### Films that contain nitrogen, calculated density of states near the Fermi level and work function

Listed: density of states near the Fermi level and work function of 13 films that contain nitrogen. All values were calculated with LDA in CP2K 2026.2. Geometries: relaxed earlier with PBE.

```
crystal        crystal structure    film  DOS within 0.2 eV of the Fermi level (states/eV per atom)  work function (eV)
Sc5PN4(001)                 I4/m   7.1 Å                                                        0.0                4.23
ZrN(10-10)             NiAs type  11.1 Å                                                        0.4                3.60
ZrTi5N6(010)                C2/m  13.7 Å                                                        0.4                3.58
VMoN2(10-10)            P6_3/mmc  12.1 Å                                                        0.5                5.09
TiMoHN(11-20)                R3m   4.4 Å                                                        0.6                3.74
Zr2CN(10-10)                R-3m   5.7 Å                                                        0.6                4.09
Ti2AlN(11-20)           P6_3/mmc   4.5 Å                                                        0.6                3.80
V3CN2(10-10)               P-3m1   7.6 Å                                                        0.7                4.65
MoN(101)                  I4/mmm   8.3 Å                                                        0.7                4.69
TiMo3CN(100)                Imm2   4.3 Å                                                        0.7                4.26
TiMoN(100)                 I-4m2   4.2 Å                                                        0.7                4.08
Zr3N2(0001)                 R-3c  10.5 Å                                                        0.8                4.79
ZrTiN(010)                  Cmmm  15.4 Å                                                        0.8                3.58
```

In this set, the density of states near the Fermi level and the work function appear unrelated. Averaged over the 6 crystals that contain titanium, the work function is 3.84 eV. Over the remaining crystals it is 4.45 eV.